### Computed transverse speed of sound, bulk modulus and formation energy for crystals that contain germanium

In the following table, 17 crystals that contain germanium are compared by their transverse speed of sound, bulk modulus and formation energy, as calculated with MACE-MPA-0 in MACE.

```
crystal,structure,transverse speed of sound (km/s),bulk modulus (GPa),formation energy (eV/atom)
Zr3GeO8,C2/m,4.010,182.4,-3.01
NiPd3Pt2Si2Ge,Pm,1.992,173.9,-0.61
PdPtSiGe,Pmn2_1,2.183,143.4,-0.56
Ru8Si7Ge,Cm,3.742,198.0,-0.55
Ir8Si7Ge,R3,2.738,276.7,-0.54
Pd3PtSi2Ge2,Pm,2.282,131.5,-0.52
ZrHfSiGe,Pmmm,2.209,136.7,-0.52
YTaSiGe,Pmc2_1,2.953,136.2,-0.48
CaHfRu4Ge4,C2/m,2.127,123.1,-0.43
HfNiGe2,Pmn2_1,1.810,103.0,-0.37
Ni5PdGe3,Amm2,2.292,161.5,-0.31
CdAu2GeTe4,Amm2,1.028,36.1,-0.14
Si3Ge,P-4m2,3.844,79.9,0.01
Ge2SnPb,P-4m2,1.514,36.4,0.14
Si5GeSn2C2,Cm,3.001,85.7,0.27
GeSn3C2,Imm2,2.361,92.0,0.61
GePb2C,P-4m2,1.442,54.5,0.89
```

As a rule, though with some exceptions, the formation energy is lower for crystals whose bulk modulus is higher. The tendency does not hold for Ni5PdGe3 and Pd3PtSi2Ge2: Ni5PdGe3 has the higher bulk modulus of the two, 161.5 GPa against 131.5 GPa, but its formation energy, -0.31 eV/atom, is higher than that of Pd3PtSi2Ge2, -0.52 eV/atom. Of the crystals listed, GePb2C has the highest formation energy, at 0.89 eV/atom, and Zr3GeO8 has the lowest, at -3.01 eV/atom.